Basal-plane thermal expansion coefficient at 300 K and elastic constant C12 across crystals of three elements

Below you'll find 9 crystals of three elements with their basal-plane thermal expansion coefficient at 300 K and elastic constant C12. These are calculated values. The method was PBEsol, run in VASP.

| crystal | structure | basal-plane thermal expansion coefficient at 300 K (×10⁻⁶/K) | C12 (GPa) |
|---|---|---|---|
| RbBrO3 | R3m | 57.36 | 12.9 |
| TiAlCu | P3m1 | 22.27 | 72.4 |
| LiBeP | P4/nmm | 16.06 | 7.3 |
| VMoC2 | P-3m1 | 8.03 | 156.7 |
| BaPdAs | P-6m2 | 7.99 | 74.9 |
| InBN2 | P-4m2 | 7.29 | 73.4 |
| MgSiO3 | R-3 | 5.62 | 147.2 |
| AlIn2N3 | P3m1 | 4.23 | 101.6 |
| AlB2N3 | P3m1 | 3.92 | 153.5 |

Basal-plane thermal expansion coefficient at 300 K and elastic constant C12 mostly move in opposite directions. Where the basal-plane thermal expansion coefficient at 300 K is larger, the elastic constant C12 is usually lower. VMoC2 is one case that doesn't fit. Its basal-plane thermal expansion coefficient at 300 K of 8.03 ×10⁻⁶/K is larger than the 4.23 ×10⁻⁶/K of AlIn2N3. Its elastic constant C12 of 156.7 GPa is higher than the 101.6 GPa of AlIn2N3. Similar basal-plane thermal expansion coefficient at 300 K doesn't mean similar elastic constant C12 here. VMoC2 and BaPdAs have 8.03 ×10⁻⁶/K and 7.99 ×10⁻⁶/K for the first, and 156.7 GPa and 74.9 GPa for the second.